**Fermi velocity, density of states near the Fermi level, mean nearest-neighbour distance and density of crystals that contain tantalum**

This table covers 6 crystals that contain tantalum. For each crystal it gives the Fermi velocity, density of states near the Fermi level, mean nearest-neighbour distance and density. The values come from calculations with revPBE in Quantum ESPRESSO.

```
crystal	structure	mean Fermi velocity (×10⁵ m/s)	DOS within 0.2 eV of the Fermi level (states/eV per atom)	mean nearest-neighbour distance (Å)	density (g/cm³)
Ta2C	CdI2 type	4.5	0.24	2.20	14.707
TaRu	CsCl type	3.0	1.58	2.76	14.485
TaC	rock salt	9.5	0.32	2.24	14.198
HfTaC2	P4/mmm	7.9	0.27	2.28	13.354
TiTaCu2	Pmmm	3.7	1.04	2.73	9.899
TaAl	R-3m	4.7	0.63	2.90	9.857
```

The mean nearest-neighbour distance and the density tend to move in opposite directions. There may be exceptions. Compare TaRu with HfTaC2. TaRu has a mean nearest-neighbour distance of 2.76 Å, HfTaC2 one of 2.28 Å. Still, TaRu has a higher density, with 14.485 g/cm³ against 13.354 g/cm³.